# Crystals that contain gallium: formation energy and effective hole mass

This table holds calculated values of formation energy and effective hole mass for 9 crystals that contain gallium. The calculations used PBEsol and were run in VASP.

| crystal | formation energy (eV/atom) | hole mass (mₑ) |
|---|---|---|
| GaB3As4 (P-43m) | 0.075 | 0.2 |
| Al2Ga2InSb5 (C2) | −0.104 | 0.1 |
| AlGaB2P4 (P-42m) | −0.224 | 0.3 |
| Al7GaAs6P2 (Imm2) | −0.443 | 0.2 |
| Al2Ga2Bi2Se9 (Pbam) | −0.452 | 1.5 |
| Ga4Br7 (R-3m) | −0.770 | 2.0 |
| GaAlN2 (Pmc2_1) | −1.070 | 0.6 |
| Ga4SnO8 (C2/m) | −1.917 | 2.9 |
| Sr3Ga2O6 (I4/mmm) | −2.513 | 1.1 |

GaB3As4 reaches the highest formation energy in the table (0.075 eV/atom), while Sr3Ga2O6 has the lowest (−2.513 eV/atom). As the formation energy grows, the effective hole mass tends to fall, though not in every case. An exception appears between Al2Ga2Bi2Se9 (formation energy −0.452 eV/atom, effective hole mass 1.5 mₑ) and GaAlN2 (formation energy −1.070 eV/atom, effective hole mass 0.6 mₑ). The formation energy is higher for Al2Ga2Bi2Se9, but its effective hole mass is larger. Among the 5 crystals that contain aluminium, the formation energy averages −0.459 eV/atom. Outside this group the average is −1.281 eV/atom.